## Calculated defect formation energy, maximum shift of a host atom and outward shift of the neighbours for silicon vacancies in crystals that contain germanium

PBEsol calculations in the unnamed plane-wave code supplied the defect formation energy, maximum shift of a host atom and outward shift of the neighbours of the 17 silicon vacancies in crystals that contain germanium in the following table.

```
crystal      crystal structure                                                                             defect  defect formation energy (eV)  max. shift of a host atom (Å)  mean outward shift of neighbours (Å)
Si4GeSn5                   R3m                               Si vacancy (next to 3 Ge and 1 Sn), cell of 29 atoms                        -0.572                           1.94                                 -0.45
SiGe2Pb                   P3m1                                                       Si vacancy, cell of 35 atoms                        -0.173                           0.46                                 -0.42
Co3NiSi3Ge                  R3                                                       Si vacancy, cell of 31 atoms                         1.440                           0.14                                 -0.01
CoIrSiGe                  P2_1                                                       Si vacancy, cell of 31 atoms                         1.825                           0.21                                  0.04
Ni3PdSi2Ge2                 Pm                                         Si vacancy (6-fold site), cell of 31 atoms                         2.056                           0.15                                  0.02
Ni8Si3Ge                    Pm                                         Si vacancy (site 3 of 3), cell of 23 atoms                         2.488                           0.50                                 -0.04
Si5Ge7                      C2                                        Si vacancy (next to 4 Ge), cell of 35 atoms                         2.635                           0.55                                 -0.36
VW4Si7Ge3                   Cm                                         Si vacancy (site 3 of 7), cell of 29 atoms                         2.718                           0.13                                 -0.02
SiGe                        Cm                                         Si vacancy (site 5 of 5), cell of 29 atoms                         2.784                           1.19                                 -0.47
W2MoSi4Ge2                  Cm                          Si vacancy (next to 2 Ge, 3 Si and 5 W), cell of 26 atoms                         2.804                           0.14                                 -0.03
Si5Ge3                    Amm2  Si vacancy (site 3 of 4), +1% biaxial strain in the (100) plane, cell of 31 atoms                         3.022                           0.37                                 -0.14
Si3GeSn                    R3m                                         Si vacancy (site 5 of 6), cell of 29 atoms                         3.095                           0.58                                 -0.23
Si11Ge3                     Cm                                        Si vacancy (site 9 of 11), cell of 55 atoms                         3.135                           0.47                                 -0.35
Si9Ge                       Cm                                         Si vacancy (site 2 of 9), cell of 29 atoms                         3.615                           0.29                                 -0.24
Si2GeN4                     Pm                                         Si vacancy (site 2 of 4), cell of 41 atoms                        11.761                           0.24                                  0.12
SiGeO4                    Cmmm                                                       Si vacancy, cell of 23 atoms                        14.341                           0.19                                  0.12
Si3GeO8                   P2/m                                         Si vacancy (site 1 of 2), cell of 47 atoms                        14.372                           0.19                                  0.13
```

- The outward shift of the neighbours and the maximum shift of a host atom broadly run against each other: crystals whose outward shift of the neighbours is larger mostly have a smaller maximum shift of a host atom.
- The tendency fails for the Si vacancy in Si2GeN4 relative to the Si vacancy in W2MoSi4Ge2: the outward shift of the neighbours is larger for the Si vacancy in Si2GeN4 (0.12 Å, as against -0.03 Å), whereas the maximum shift of a host atom is larger (0.24 Å, as against 0.14 Å).
- The Si vacancy in Si3GeO8 shows the largest outward shift of the neighbours in the table (0.13 Å), the Si vacancy in SiGe the smallest (-0.47 Å).

The defects are treated as neutral, and the pure elements serve as the reference for the atoms exchanged.